# Calculated band gaps of crystals of four elements

For 11 crystals of four elements, the table gives the band gaps as TASK calculations in GPAW 26.7.0 yield them. All calculations start from structures that PBEsol had already relaxed. The formula alone determines the mean atomic mass, so this column is not a calculated result. Some of these crystals exist only on paper, and calculations of this kind do not show whether all of them can be made.

| crystal | structure | band gap (eV) | mean atomic mass (u) |
|---|---|---|---|
| Ba3ZrTi2O9 | P-3m1 | 3.0 | 50 |
| Ca2ZrTiO6 | Fm-3m | 3.5 | 32 |
| Pd2TeSeS2 | P2_1 | 0.0 | 81 |
| BaSrTi2O6 | Fm-3m | 2.6 | 42 |
| GeAs2CO | Cc | 1.1 | 50 |
| K2LaCuCl6 | Fm-3m | 2.7 | 49 |
| Sr2ZrTiO6 | Fm-3m | 3.4 | 41 |
| BaAlGeH | P3m1 | 1.4 | 59 |
| Mg2GeSnO6 | R3 | 4.1 | 34 |
| YScInN3 | Imm2 | 2.1 | 48 |
| Ba2ZrTiO6 | Fm-3m | 3.3 | 51 |

As a rule, the crystals with the higher mean atomic mass show the smaller band gap. Compare Ba2ZrTiO6 with YScInN3: the mean atomic mass of Ba2ZrTiO6, 51 u, exceeds that of YScInN3, 48 u, yet the band gap of Ba2ZrTiO6, 3.3 eV, is larger than the 2.1 eV of YScInN3. Averaged over the 7 crystals that contain oxygen, the band gap comes to 3.0 eV, compared with 1.6 eV for the rest. The mean atomic mass hardly separates GeAs2CO from Ba2ZrTiO6, at 50 u and 51 u, while the band gap does, at 1.1 eV and 3.3 eV.